Below are the maximum gap near the Fermi level and maximum atomic spin moment of 11 point defects in crystals that contain cadmium. None of these numbers are measured. They come from HSE06 calculations done in VASP 6.6.1. Before these calculations, the structures had been relaxed with a different method, PBE.

\begin{tabular}{lrrrr}
\hline
crystal & crystal structure & defect & max. gap near the Fermi level (eV) & max. spin moment of an atom (μB) \\
\hline
ZnCdO2 & P3m1 & Zn vacancy (site 2 of 2), cell of 31 atoms & 0.71 & 0.5 \\
ZnCd2HgSe4 & Cm & Cu-doped, cell of 32 atoms & 0.81 & 0.2 \\
Cd2SeS & P3m1 & P-doped, cell of 36 atoms & 1.27 & 0.2 \\
CdSnCl6 & – & Cl-on-Sn antisite, sheet, cell of 32 atoms & 1.29 & 0.4 \\
MgZn4CdO6 & Cm & Zn vacancy (site 2 of 4), cell of 23 atoms & 1.32 & 0.5 \\
MgZnCd2Te4 & I-4 & Al-doped, cell of 32 atoms & 1.44 & 0.1 \\
CdTe & zinc blende & Cd-on-Te antisite, cell of 32 atoms & 1.60 & 0.0 \\
Zn2CdS3 & P3m1 & 3.7\% As & 1.62 & 0.3 \\
CdS & wurtzite & Mn-doped, cell of 36 atoms & 2.15 & 4.4 \\
ZnCd2S3 & P3m1 & Mn-doped, cell of 24 atoms & 2.22 & 4.5 \\
CsCdF3 & R-3m & Ca-doped, +3\% biaxial strain in the (111) plane, cell of 40 atoms & 4.55 & 0.1 \\
\hline
\end{tabular}

In this table there is no clear relation between the maximum atomic spin moment and the maximum gap near the Fermi level.